## Maximum atomic spin moment and maximum gap near the Fermi level of point defects in crystals that contain tin

Calculated values of the maximum atomic spin moment and maximum gap near the Fermi level for 6 point defects in crystals that contain tin are collected in the table. The calculations used r2SCAN+D3(BJ) in VASP. The crystal structures were relaxed beforehand with r2SCAN, a different method from the one used for these values.

| crystal | crystal structure | defect | max. spin moment of an atom (μB) | max. gap near the Fermi level (eV) |
|---|---|---|---|---|
| Si3Ge2SnN8 | C2 | Ge vacancy, cell of 27 atoms | 0.567 | 1.19 |
| Mg2Sn3O8 | P6_3mc | Mg vacancy (4-fold site), cell of 25 atoms | 0.557 | 1.93 |
| Mg2SiSnN4 | Pc | N vacancy (site 1 of 4), cell of 31 atoms | 0.142 | 1.16 |
| Si3Sn3N8 | Pm | Al-doped, cell of 28 atoms | 0.136 | 1.82 |
| Sn3N4 | Fd-3m | In-doped, cell of 28 atoms | 0.106 | 0.38 |
| K2SnAs2 | Ibam | Bi-doped, cell of 30 atoms | 0.105 | 0.60 |

The maximum atomic spin moment ranges from 0.105 μB for Bi-doped K2SnAs2 to 0.567 μB for the Ge vacancy in Si3Ge2SnN8. A larger maximum atomic spin moment mostly goes with a larger maximum gap near the Fermi level in this table.

Against this tendency, the Ge vacancy in Si3Ge2SnN8 has a larger maximum atomic spin moment than the Mg vacancy in Mg2Sn3O8 (0.567 μB against 0.557 μB) and still a smaller maximum gap near the Fermi level (1.19 eV against 1.93 eV). Similar maximum atomic spin moment does not mean similar maximum gap near the Fermi level. For the Ge vacancy in Si3Ge2SnN8 and the Mg vacancy in Mg2Sn3O8 the maximum atomic spin moment is 0.567 μB and 0.557 μB, the maximum gap near the Fermi level 1.19 eV and 1.93 eV.